Volume per atom, density and isotopically pure lattice thermal conductivity at 300 K for a set of crystals that contain tellurium

The table lists the volume per atom, density and isotopically pure lattice thermal conductivity at 300 K of 14 crystals that contain tellurium, calculated with PET-OMat-S in UPET 0.3.1. The column of mean atomic mass is derived from the formula and is not a result of the calculations.

```
crystal	structure	volume per atom (Å³)	mean atomic mass (u)	density (g/cm³)	lattice thermal conductivity at 300 K, single isotopes (W/(m K))
Li2Te	antifluorite	23.00	47.2	3.404	7.4
MgTe	wurtzite	34.52	76.0	3.653	12.2
Al2TeSe4	I4/m	28.56	71.1	4.131	4.5
CaTe	rock salt	32.76	83.8	4.249	8.9
KLaTe2	R-3m	39.71	108.3	4.529	2.1
SrTe	rock salt	38.04	107.6	4.698	8.1
MgZn2Te3	Cmc2_1	31.17	89.6	4.775	8.0
Zn5Te4Se	R3m	28.36	91.6	5.364	7.7
Cd5Te4Se	R3m	35.02	115.1	5.459	4.0
ZnCd3Te4	P3m1	34.64	114.1	5.472	3.3
CdTe	zinc blende	36.38	120.0	5.477	6.0
Ag2GeTe3	Cmc2_1	32.29	111.9	5.752	0.7
NaBiTe2	R-3m	33.66	121.8	6.008	0.9
HgTe	zinc blende	37.08	164.1	7.349	1.7
```

Highest value of isotopically pure lattice thermal conductivity at 300 K: MgTe, 12.2 W/(m K). Lowest value: Ag2GeTe3, 0.7 W/(m K). In most cases, a crystal whose density is higher has a lower isotopically pure lattice thermal conductivity at 300 K. MgZn2Te3 and Al2TeSe4 run against this tendency. MgZn2Te3 has the higher density, 4.775 g/cm³ against 4.131 g/cm³, but its isotopically pure lattice thermal conductivity at 300 K, 8.0 W/(m K), is higher than the 4.5 W/(m K) of Al2TeSe4. Likewise, CdTe has a higher density than KLaTe2 (5.477 g/cm³ vs. 4.529 g/cm³) and nevertheless a higher isotopically pure lattice thermal conductivity at 300 K (6.0 W/(m K) vs. 2.1 W/(m K)).